In a series of FLEUR MaX-R8.1 calculations with WC, the Drude plasma energy, density of states near the Fermi level and product of resistivity and mean free path were determined for 7 elemental crystals, and the table summarizes the outcome. Before these calculations, the crystal structures had been relaxed with PBE.

| crystal | structure | Drude plasma energy (eV) | DOS within 0.2 eV of the Fermi level (states/eV per atom) | resistivity × mean free path (×10⁻¹⁶ Ω m²) |
|---|---|---|---|---|
| Ni | fcc | 7.00 | 1.71 | 4.08 |
| Pd | fcc | 7.03 | 2.24 | 4.31 |
| W | bcc | 7.52 | 0.46 | 8.31 |
| Mo | bcc | 8.53 | 0.63 | 6.11 |
| Ta | bcc | 8.78 | 1.36 | 4.25 |
| Cu | fcc | 8.86 | 0.31 | 6.76 |
| Ag | fcc | 8.95 | 0.28 | 8.70 |

As a rule, though not without exceptions, the crystals with a larger product of resistivity and mean free path are those with a lower density of states near the Fermi level. One pair that departs from this trend is Pd and Ni. Although the product of resistivity and mean free path of Pd is larger (4.31 ×10⁻¹⁶ Ω m² compared with 4.08 ×10⁻¹⁶ Ω m²), its density of states near the Fermi level of 2.24 states/eV per atom is higher than the 1.71 states/eV per atom found for Ni. The calculated density of states near the Fermi level reaches its largest value for Pd, namely 2.24 states/eV per atom, and its smallest for Ag, namely 0.28 states/eV per atom.